### Results for crystals of four elements: minimum direct gap, effective electron mass and effective hole mass

For 9 crystals of four elements, the minimum direct gap, effective electron mass and effective hole mass were calculated with PBE+D3 using CP2K, and the results are gathered in the following table. The crystal structures used in these calculations had previously been relaxed with PBE+D3(BJ).

| crystal | structure | minimum direct gap (eV) | electron mass (mₑ) | hole mass (mₑ) |
|---|---|---|---|---|
| Sb4S4I3Br | Pm | 1.5 | 0.3 | 1.0 |
| GaInSeS | R3m | 0.8 | 0.1 | 0.2 |
| Al2SbAsO8 | P222 | 2.6 | 0.5 | 4.9 |
| AlB5PN5 | Amm2 | 1.3 | 0.5 | 0.4 |
| CdHgH3F | Amm2 | 2.1 | 0.3 | 0.5 |
| ZnHgH3F | Amm2 | 1.9 | 0.3 | 0.5 |
| Ca3Ga2Cl2O5 | I4/mmm | 3.3 | 0.4 | 1.4 |
| Ga5In3TeSe7 | Cm | 0.4 | 0.1 | 0.2 |
| Ga8Te3Se3S2 | Cm | 0.6 | 0.1 | 0.2 |

On the whole, crystals with a larger minimum direct gap also tend to have a larger effective hole mass, although the tendency is not without exceptions. CdHgH3F runs against this tendency: its minimum direct gap of 2.1 eV is larger than that of Sb4S4I3Br (1.5 eV), yet its effective hole mass, 0.5 mₑ, is smaller than the 1.0 mₑ found for Sb4S4I3Br. Of all the crystals listed, Ca3Ga2Cl2O5 shows the largest minimum direct gap (3.3 eV), while the smallest minimum direct gap belongs to Ga5In3TeSe7 (0.4 eV).